This table gives calculated effective electron masses for 7 crystals that contain oxygen. The calculations used LDA (VWN) and were run in FLEUR. The structures come from an earlier relaxation with r2SCAN. Unlike the other columns, the mean atomic mass needs no calculation. The formula gives it.

| crystal | structure | mean atomic mass (u) | electron mass (mₑ) |
|---|---|---|---|
| Zn2SiSnO6 | R3 | 37 | 0.263 |
| TiO2 | fluorite | 27 | 0.706 |
| HfZnO3 | R-3 | 58 | 0.396 |
| CaMgSn2O6 | R3 | 40 | 0.314 |
| LiTaO2 | P6_3/mmc | 55 | 1.405 |
| K2O | antifluorite | 31 | 0.378 |
| Mg2ZnCdO4 | R-3m | 36 | 0.255 |

Of all entries, LiTaO2 has the largest effective electron mass (1.405 mₑ) and Mg2ZnCdO4 the smallest effective electron mass (0.255 mₑ). The mean atomic mass does not follow the effective electron mass in any clear way. The mean effective electron mass is 0.305 mₑ among the 3 crystals that contain zinc and 0.701 mₑ among the others.